For 6 crystals that contain oxygen, the elastic constant C44, Fermi velocity and longitudinal speed of sound below were computed with r2SCAN using VASP.

| crystal | structure | C44 (GPa) | mean Fermi velocity (×10⁵ m/s) | longitudinal speed of sound (km/s) |
|---|---|---|---|---|
| OsO3 | ReO3 type | 69.9 | 7.04 | 7.42 |
| YO | rock salt | 65.7 | 8.63 | 6.59 |
| CuO | rock salt | 57.7 | 4.72 | 6.01 |
| SrAgO2 | P4/mmm | 27.8 | 8.42 | 5.28 |
| CuO | wurtzite | 16.7 | 2.34 | 5.52 |
| AgO | P4_2/mmc | 2.9 | 3.58 | 4.30 |

The elastic constant C44 mostly rises with the Fermi velocity: a higher Fermi velocity tends to come with a higher elastic constant C44. YO goes against this: its Fermi velocity is higher than that of OsO3 (8.63 ×10⁵ m/s against 7.04 ×10⁵ m/s), yet its elastic constant C44 is lower (65.7 GPa against 69.9 GPa). YO has the highest Fermi velocity in the table, 8.63 ×10⁵ m/s, and CuO (wurtzite) the lowest, 2.34 ×10⁵ m/s.